## Density and volume per atom of crystals of three elements

Table 1 lists the density and volume per atom of 15 crystals of three elements, calculated at the PET-OMAD-S level with UPET 0.3.1. From the formula alone, the mean atomic mass is fixed, so it is not a computed result.

<table>
<tr><th>crystal</th><th>structure</th><th>density (g/cm³)</th><th>volume per atom (Å³)</th><th>mean atomic mass (u)</th></tr>
<tr><td>TaNbW2</td><td>Pm</td><td>16.106</td><td>16.536</td><td>160</td></tr>
<tr><td>HfTa2C3</td><td>P-3m1</td><td>14.104</td><td>11.311</td><td>96</td></tr>
<tr><td>Zr2NiPt</td><td>Amm2</td><td>10.321</td><td>17.546</td><td>109</td></tr>
<tr><td>WSnO4</td><td>P4/mmm</td><td>9.674</td><td>10.487</td><td>61</td></tr>
<tr><td>Sc3ZrRu4</td><td>Im-3m</td><td>8.161</td><td>16.033</td><td>79</td></tr>
<tr><td>HfSnO4</td><td>Pmn2_1</td><td>8.141</td><td>12.278</td><td>60</td></tr>
<tr><td>TiMo3Ge8</td><td>Pm</td><td>8.126</td><td>15.612</td><td>76</td></tr>
<tr><td>Zr5Sn3Se</td><td>P6_3/mcm</td><td>7.847</td><td>20.955</td><td>99</td></tr>
<tr><td>YCr6Ge6</td><td>P6/mmm</td><td>7.686</td><td>13.904</td><td>64</td></tr>
<tr><td>In2H2C</td><td>I-4m2</td><td>4.472</td><td>18.096</td><td>49</td></tr>
<tr><td>MgRuP2</td><td>R3m</td><td>3.866</td><td>20.114</td><td>47</td></tr>
<tr><td>SrAlSi</td><td>P-6m2</td><td>3.282</td><td>24.066</td><td>48</td></tr>
<tr><td>Si9SnC2</td><td>P3</td><td>3.215</td><td>17.021</td><td>33</td></tr>
<tr><td>Sr2ICl3</td><td>P-6m2</td><td>2.695</td><td>41.952</td><td>68</td></tr>
<tr><td>K3NaH4</td><td>Pm-3m</td><td>1.484</td><td>20.192</td><td>18</td></tr>
</table>

Across the table, density and volume per atom broadly move in opposite directions. For Zr2NiPt and YCr6Ge6, the trend does not hold: the density is 10.321 g/cm³ for Zr2NiPt and 7.686 g/cm³ for YCr6Ge6, whereas the volume per atom is 17.546 Å³ and 13.904 Å³, respectively, so the volume per atom of Zr2NiPt is larger. In the comparison between Zr2NiPt and YCr6Ge6, the larger volume per atom of Zr2NiPt is more than offset by its heavier atoms: 109 u on average against 64 u. Density being mean atomic mass divided by volume per atom, Zr2NiPt is the denser crystal. Among the crystals listed, the largest volume per atom is found for Sr2ICl3, at 41.952 Å³, while WSnO4 has the smallest, at 10.487 Å³.